# Elastic constant C44 and formation energy of crystals that contain lithium

For 10 crystals that contain lithium, the elastic constant C44 and formation energy were calculated with MACE-MPA-0 in MACE and are given in the table.

| crystal | C44 (GPa) | formation energy (eV/atom) |
|---|---|---|
| BaLiBi (P-6m2) | 8 | -0.79 |
| Li6In5Cd (P3m1) | 10 | -0.28 |
| LiAgBrCl (P4/mmm) | 11 | -1.10 |
| LiAlS2 (P3m1) | 12 | -1.14 |
| LiCrAsBr (P3m1) | 15 | -0.56 |
| LiPb (CsCl type) | 20 | -0.27 |
| LiZnSn2 (P-3m1) | 20 | -0.07 |
| LiLaIn6 (P4/mmm) | 21 | -0.31 |
| LiYCu4 (F-43m) | 35 | -0.19 |
| LiTaRu2 (Heusler) | 71 | -0.19 |

As a rule, a higher formation energy goes with a higher elastic constant C44, though not in every case. Compare BaLiBi with LiAlS2: formation energy -0.79 eV/atom against -1.14 eV/atom, elastic constant C44 8 GPa against 12 GPa. The formation energy of BaLiBi is higher, yet its elastic constant C44 is lower. Li6In5Cd has a higher formation energy than LiCrAsBr (-0.28 eV/atom against -0.56 eV/atom), yet a lower elastic constant C44 (10 GPa against 15 GPa). This pair is a further exception.